Calculations with PBE, run in VASP, supplied the density and volume per atom of the 11 crystals of space group Cm collected in the table below. The mean atomic mass listed in the table is not a result of the calculations. It follows directly from the chemical formula.

```
crystal      density (g/cm³)  volume per atom (Å³)  mean atomic mass (u)
Zn2Cd3HgTe6              5.8                34.030                   120
GdSc3O6                  4.5                14.383                    39
AlGa2B3P6                3.3                16.115                    32
Al8Ge3C3                 3.4                16.379                    34
Mg6Se5S                  3.0                26.211                    48
AlInTl4Sb6               6.3                36.989                   141
Si5Ge2C5                 3.4                14.055                    29
AlGa3B2P6                3.5                17.474                    37
Al2In3BAs6               4.8                24.531                    72
Si3C2                    3.0                11.973                    22
Al2Ga2As2PN              4.2                19.131                    49
```

At one end of the range stands AlInTl4Sb6, whose volume per atom of 36.989 Å³ is the largest here. At the other end is Si3C2, with 11.973 Å³. In most cases, the crystals with the larger volume per atom are also the ones with the higher mean atomic mass. The trend does not always hold. Al8Ge3C3 has a larger volume per atom than GdSc3O6 (16.379 Å³ against 14.383 Å³), yet its mean atomic mass is lower: 34 u compared with 39 u. Taken as a group, the 3 crystals that contain carbon reach an average volume per atom of 14.136 Å³, whereas the rest average 23.608 Å³. PBE usually gives volumes slightly larger than measured ones, and therefore densities that are slightly too low.